# Computed values of mean nearest-neighbour distance and density of states near the Fermi level for sheets that contain tantalum

The table below lists the mean nearest-neighbour distance and density of states near the Fermi level of 15 sheets that contain tantalum, as I calculated them with PBEsol in VASP.

| crystal | mean nearest-neighbour distance (Å) | DOS within 0.2 eV of the Fermi level (states/eV per atom) |
|---|---|---|
| Ta2Nb2Se7O | 2.4077 | 0.456 |
| TiTaSnS6 | 2.4082 | 0.194 |
| Ta2SiS2 | 2.4956 | 0.346 |
| TaNbSe2S2 | 2.4979 | 0.514 |
| HfTaSn2S8 | 2.5018 | 0.140 |
| Ta2PbS6 | 2.5075 | 0.304 |
| Ta2PdSe6 | 2.5184 | 0.169 |
| TaWTe2S2 | 2.5208 | 0.623 |
| Ta2Nb2Se7S | 2.5376 | 0.582 |
| Ta2SiSe2 | 2.5469 | 0.328 |
| Ta2Nb2TeSe7 | 2.5979 | 0.636 |
| Ta2Te3S | 2.6010 | 0.689 |
| HfTaSe4 | 2.6019 | 0.359 |
| ZrHfTaSe6 | 2.6168 | 0.324 |
| Ta2SiTe2 | 2.6295 | 0.279 |

The mean nearest-neighbour distance of Ta2SiTe2, 2.6295 Å, is the largest in the table, and that of Ta2Nb2Se7O, 2.4077 Å, is the smallest. In these data the mean nearest-neighbour distance shows no clear dependence on the density of states near the Fermi level.